### Crystals of space group P3m1 and their calculated Fermi velocity, density and formation energy

Calculations with PBE in GPAW 26.7.0 give the Fermi velocity, density and formation energy for the 9 crystals of space group P3m1 in the table below. The mean atomic mass is not a result of the calculations. It follows directly from the formula of each crystal.

| crystal | mean atomic mass (u) | mean Fermi velocity (×10⁵ m/s) | density (g/cm³) | formation energy (eV/atom) |
|---|---|---|---|---|
| TiTaC | 80.28 | 2.59 | 9.852 | -0.6280 |
| TiAl2Ni | 40.13 | 1.99 | 4.517 | -0.2080 |
| InCuAuSb | 124.27 | 9.53 | 9.645 | -0.1158 |
| CrMoC | 53.32 | 4.16 | 7.875 | -0.0789 |
| CdAg2Au | 131.28 | 10.97 | 11.679 | -0.0434 |
| CuPd2Sn | 98.77 | 5.46 | 9.632 | 0.0165 |
| NiRhRu | 87.56 | 3.41 | 11.101 | 0.0942 |
| RuWC2 | 77.23 | 2.96 | 10.353 | 0.5310 |
| VSnPbC | 97.22 | 2.51 | 7.637 | 0.7385 |

The Fermi velocity ranges from 1.99 ×10⁵ m/s for TiAl2Ni up to 10.97 ×10⁵ m/s for CdAg2Au. There is a tendency for the mean atomic mass and the Fermi velocity to rise together: crystals with a higher mean atomic mass usually have a higher Fermi velocity. VSnPbC and CrMoC go against this. Although VSnPbC has the higher mean atomic mass of the two (97.22 u and 53.32 u), its Fermi velocity of 2.51 ×10⁵ m/s is lower than the 4.16 ×10⁵ m/s of CrMoC. Splitting the table in two, we find a mean Fermi velocity of 3.05 ×10⁵ m/s for the 4 crystals that contain carbon and of 6.27 ×10⁵ m/s for the rest.